# Formation energy, band gap and electronic permittivity of crystals of three elements

For 15 crystals of three elements, the formation energy, band gap and electronic permittivity were calculated with PBEsol, using VASP. The results are gathered in the table below. Measured band gaps are usually larger than those calculated with PBEsol.

```
crystal,structure,formation energy (eV/atom),band gap (eV),electronic relative permittivity
NbRuBi,half-Heusler,-0.0534,0.4,24.96
Al7GaP8,Pm,-0.5477,1.6,8.67
SrAsH,R3m,-0.7315,0.4,8.09
Ga2TeS2,I4_1md,-0.5664,2.0,6.83
Si5PbN8,F-43m,-0.7226,2.3,6.36
Mg4TeS3,Pm-3m,-1.2040,1.8,6.24
BeCd3S4,I-42m,-0.7136,1.6,6.14
NbGaO4,P2/c,-2.4408,3.1,5.49
LiSrH3,cubic perovskite,-0.5703,1.6,5.01
YTaO4,P2/c,-3.3742,4.0,4.72
Ga3InO6,R3,-1.8621,2.1,4.58
HfSiO4,I4_1md,-3.0689,3.3,4.36
RbInBr4,P2_1/c,-1.2560,1.9,3.79
CsAgCl2,Cmcm,-1.2481,2.2,3.49
Cs2PtI4,P4/mmm,-1.1196,1.4,3.42
```

There is a tendency in the table for the electronic permittivity to be higher where the formation energy is higher. An exception is Cs2PtI4. Its formation energy (-1.1196 eV/atom) is higher than that of NbGaO4 (-2.4408 eV/atom), while its electronic permittivity (3.42) is lower than that of NbGaO4 (5.49).